The surface energy, work function and mean nearest-neighbour distance of films with (10-10) faces, as calculated

For 6 films with (10-10) faces, the surface energy, work function and mean nearest-neighbour distance were calculated with r2SCAN+D3(BJ)-ATM, using the unnamed code, and are collected in the following table.

```
crystal          crystal structure    film  surface energy (J/m²)  work function (eV)  mean nearest-neighbour distance (Å)
NbS(10-10)               NiAs type   8.5 Å                  1.239                 4.2                               2.4335
MoN(10-10)                P6_3/mmc  12.3 Å                  2.510                 4.8                               2.1234
Al3Pt2(10-10)                P-3m1  14.6 Å                  2.274                 4.7                               2.4816
Ir3W(10-10)               P6_3/mmc   9.5 Å                  3.402                 5.1                               2.6596
CuPd3Sn4(10-10)              P-3m1   3.6 Å                  1.073                 4.5                               2.5645
Ru2B3(10-10)              P6_3/mmc   5.0 Å                  2.913                 5.0                               1.9716
```

Of all crystals listed, Ir3W(10-10) has the largest mean nearest-neighbour distance, at 2.6596 Å, and Ru2B3(10-10) the smallest, at 1.9716 Å. In this table, the surface energy does not follow the mean nearest-neighbour distance in any clear way.